Computed density of states near the Fermi level and work function for films that contain oxygen

I ran LDA calculations in VASP 6.6.1 for 9 films that contain oxygen, and the table below gives the density of states near the Fermi level and work function that came out of them. Before these calculations, the structures were relaxed with r2SCAN.

```
crystal       crystal structure    film  DOS within 0.2 eV of the Fermi level (states/eV per atom)  work function (eV)
Ba2MoO4(001)             I4/mmm  20.2 Å                                                       0.44               1.189
IrO2(101)                rutile  10.3 Å                                                       0.57               5.625
Sr2CrO4(001)             I4/mmm  18.8 Å                                                       0.40               2.728
AuO(001)                   C2/c   7.7 Å                                                       0.83               6.199
Ba2CuO3(100)               Immm   9.4 Å                                                       0.27               2.909
LiTiO2(001)            I4_1/amd   8.4 Å                                                       0.26               2.808
CuO(101)               P4_2/mmc  15.1 Å                                                       0.60               5.787
RuO2(001)                rutile   6.2 Å                                                       0.59               4.913
Ba2PdO3(001)               Immm   6.6 Å                                                       0.18               2.620
```

AuO(001) comes out with the highest density of states near the Fermi level in the table (0.83 states/eV per atom), and Ba2PdO3(001) with the lowest density of states near the Fermi level (0.18 states/eV per atom). The density of states near the Fermi level and the work function broadly go together here, so that a higher density of states near the Fermi level usually comes with a larger work function. An example that does not follow the pattern is Ba2MoO4(001), whose density of states near the Fermi level of 0.44 states/eV per atom exceeds the 0.26 states/eV per atom of LiTiO2(001), while the work function of Ba2MoO4(001) (1.189 eV) is smaller than that of LiTiO2(001) (2.808 eV). Among the crystals that contain barium, of which there are 3, the mean density of states near the Fermi level comes to 0.30 states/eV per atom. The other crystals have a mean of 0.54 states/eV per atom.